The following table gives distance to the site's neighbours, density of states near the Fermi level and change in volume per atom for 17 point defects in crystals that contain germanium. Each value is a calculated one. The method is PBE, and the program is GPAW 26.7.0.

```
crystal,crystal structure,defect,mean distance to neighbours (Å),DOS within 0.4 eV of the Fermi level (states/eV per atom),change in volume (%)
Si7Ge,R3,"Sb-doped, cell of 32 atoms",2.63,0.186,1.2
W5Si8Ge2,C2/m,20% Ta,2.68,0.226,1.5
Si2Ge2C,R3m,"Al-doped, cell of 30 atoms",2.40,0.177,-0.5
Si4Ge3C,Amm2,"Bi-doped, cell of 32 atoms",2.72,0.144,2.7
Zr4Co7Ge6,Im-3m,25% Hf,2.81,0.521,-0.3
Ni6SiGe,P4/mmm,16.7% Al,2.51,0.650,4.3
WGe2,I4/mmm,20% Ta,2.76,0.324,1.3
Ti2GeC,P6_3/mmc,"Mo-doped, cell of 32 atoms",2.13,0.443,-0.4
GeSn,zinc blende,25% In,2.67,0.324,-0.1
PtGe2,Pnnm,"6.25% Ga, +1% biaxial strain in the (100) plane",2.59,0.424,0.4
Ge2Sn,P-3m1,"Bi-doped, cell of 24 atoms",2.86,0.210,1.6
Ta2NbGe6,C222,"W-doped, cell of 36 atoms",2.79,0.350,-0.5
Mo5Ge3,I4/mcm,8.33% As,2.66,0.710,0.0
SiGe3Sn2,P3m1,"Sb-doped, cell of 24 atoms",2.70,0.157,1.0
Ru2SiGe,P4/mmm,25% As,2.60,0.275,1.8
MoSiGe,Pmn2_1,25% Al,2.75,0.261,-0.1
LaCo2Ge2,I4/mmm,25% Bi,2.60,0.820,8.3
```

There is no clear trend between the change in volume per atom and the distance to the site's neighbours among these crystals.